# Calculated mean nearest-neighbour distances of crystals that contain lanthanum

We calculated the mean nearest-neighbour distances of 13 crystals that contain lanthanum with r2SCAN+SOC. The runs were done in the unnamed plane-wave code. The table shows the results. Note on the mean atomic mass: it is taken from the formula. It was not calculated.

```
crystal      structure  mean atomic mass (u)  mean nearest-neighbour distance (Å)
La3In       Cu3Au type                 132.9                                3.589
La4BiSb3         Pm-3m                 141.2                                3.289
LaInAu           P-62m                 150.2                                3.012
LaPdBiSb        P4/nmm                 144.0                                3.002
LaRh2      cubic Laves                 114.9                                2.861
La3YO            Pm-3m                 104.3                                2.812
La3ScO           Pm-3m                  95.5                                2.776
LaAlGe          I4_1md                  79.5                                2.740
La3GaO           Pm-3m                 100.5                                2.712
LaOs4Sb12         Im-3                 138.9                                2.690
LaIn2N3          P-3m1                  68.4                                2.416
LaRu3B2         P6/mmm                  77.3                                2.344
LaTaO4            Pbca                  64.0                                2.033
```

The mean nearest-neighbour distance and the mean atomic mass tend to rise together. A larger mean nearest-neighbour distance mostly goes with a higher mean atomic mass. The tendency does not hold for La3In and LaPdBiSb. The mean nearest-neighbour distance of La3In is larger (3.589 Å, against 3.002 Å for LaPdBiSb). Its mean atomic mass is lower (132.9 u, against 144.0 u).

For LaAlGe, the mean nearest-neighbour distance is 2.740 Å and the mean atomic mass is 79.5 u. For LaOs4Sb12, they are 2.690 Å and 138.9 u. So the mean nearest-neighbour distance matches closely, but the mean atomic mass clearly differs. The largest value of the mean nearest-neighbour distance is 3.589 Å, for La3In. The smallest is 2.033 Å, for LaTaO4.